Calculations with HSE06 in VASP provided the electron affinity, band gap and ionisation energy of 17 films with (11-20) faces, which are presented in the following table. All structures were first relaxed using PBEsol, and the present calculations were performed on these relaxed structures.

```json
[
  {"crystal": "MgZnSe2(11-20)", "crystal structure": "P3m1", "film": "4.1 Å", "electron affinity (eV)": 2.973, "band gap (eV)": 3.908, "ionisation energy (eV)": 6.881},
  {"crystal": "KGdS2(11-20)", "crystal structure": "R-3m", "film": "4.0 Å", "electron affinity (eV)": 1.937, "band gap (eV)": 3.781, "ionisation energy (eV)": 5.718},
  {"crystal": "MgSnO3(11-20)", "crystal structure": "R-3", "film": "5.3 Å", "electron affinity (eV)": 4.411, "band gap (eV)": 3.574, "ionisation energy (eV)": 7.985},
  {"crystal": "AlBN2(11-20)", "crystal structure": "P3m1", "film": "4.3 Å", "electron affinity (eV)": 2.612, "band gap (eV)": 3.119, "ionisation energy (eV)": 5.731},
  {"crystal": "ZnCdTe2(11-20)", "crystal structure": "P3m1", "film": "8.8 Å", "electron affinity (eV)": 3.189, "band gap (eV)": 2.684, "ionisation energy (eV)": 5.873},
  {"crystal": "Cd2TeS(11-20)", "crystal structure": "P3m1", "film": "6.5 Å", "electron affinity (eV)": 3.490, "band gap (eV)": 2.643, "ionisation energy (eV)": 6.133},
  {"crystal": "Si3Ge(11-20)", "crystal structure": "P3m1", "film": "7.7 Å, H-capped", "electron affinity (eV)": 2.883, "band gap (eV)": 2.366, "ionisation energy (eV)": 5.249},
  {"crystal": "In3As2P(11-20)", "crystal structure": "P3m1", "film": "4.3 Å", "electron affinity (eV)": 3.302, "band gap (eV)": 2.256, "ionisation energy (eV)": 5.558},
  {"crystal": "Pb2SeS(11-20)", "crystal structure": "P3m1", "film": "10.1 Å", "electron affinity (eV)": 2.721, "band gap (eV)": 2.035, "ionisation energy (eV)": 4.756},
  {"crystal": "Li2SnN2(11-20)", "crystal structure": "P-3m1", "film": "9.8 Å", "electron affinity (eV)": 3.218, "band gap (eV)": 1.895, "ionisation energy (eV)": 5.113},
  {"crystal": "In2AsP(11-20)", "crystal structure": "R3m", "film": "8.5 Å", "electron affinity (eV)": 3.674, "band gap (eV)": 1.766, "ionisation energy (eV)": 5.439},
  {"crystal": "AlGa2As3(11-20)", "crystal structure": "P3m1", "film": "8.0 Å", "electron affinity (eV)": 3.864, "band gap (eV)": 1.679, "ionisation energy (eV)": 5.543},
  {"crystal": "Sr2IN(11-20)", "crystal structure": "R-3m", "film": "7.9 Å", "electron affinity (eV)": 1.628, "band gap (eV)": 1.638, "ionisation energy (eV)": 3.266},
  {"crystal": "Mg2AsCl(11-20)", "crystal structure": "R3m", "film": "8.7 Å", "electron affinity (eV)": 4.095, "band gap (eV)": 1.615, "ionisation energy (eV)": 5.710},
  {"crystal": "GaInSb2(11-20)", "crystal structure": "R3m", "film": "8.9 Å", "electron affinity (eV)": 3.679, "band gap (eV)": 1.240, "ionisation energy (eV)": 4.919},
  {"crystal": "Mg4SiGe(11-20)", "crystal structure": "R-3m", "film": "9.0 Å", "electron affinity (eV)": 3.089, "band gap (eV)": 0.943, "ionisation energy (eV)": 4.032},
  {"crystal": "Al2GaSbAs2(11-20)", "crystal structure": "P3m1", "film": "6.2 Å", "electron affinity (eV)": 4.788, "band gap (eV)": 0.717, "ionisation energy (eV)": 5.505}
]
```

The band gap ranges from 0.717 eV for Al2GaSbAs2(11-20) to 3.908 eV for MgZnSe2(11-20). A positive relation between ionisation energy and band gap is apparent. Crystals whose ionisation energy is higher generally have a larger band gap, though not in every case.

One departure from the trend concerns Mg2AsCl(11-20) and Si3Ge(11-20). With 5.710 eV against 5.249 eV, Mg2AsCl(11-20) has the higher ionisation energy, but its band gap (1.615 eV) is smaller than that of Si3Ge(11-20) (2.366 eV). With ionisation energy values of 5.731 eV and 5.710 eV, AlBN2(11-20) and Mg2AsCl(11-20) are almost indistinguishable in this respect, whereas their band gap values, 3.119 eV and 1.615 eV, are clearly distinct. Averaged over the 3 crystals that contain gallium, the band gap is 1.212 eV. The remaining crystals average 2.445 eV.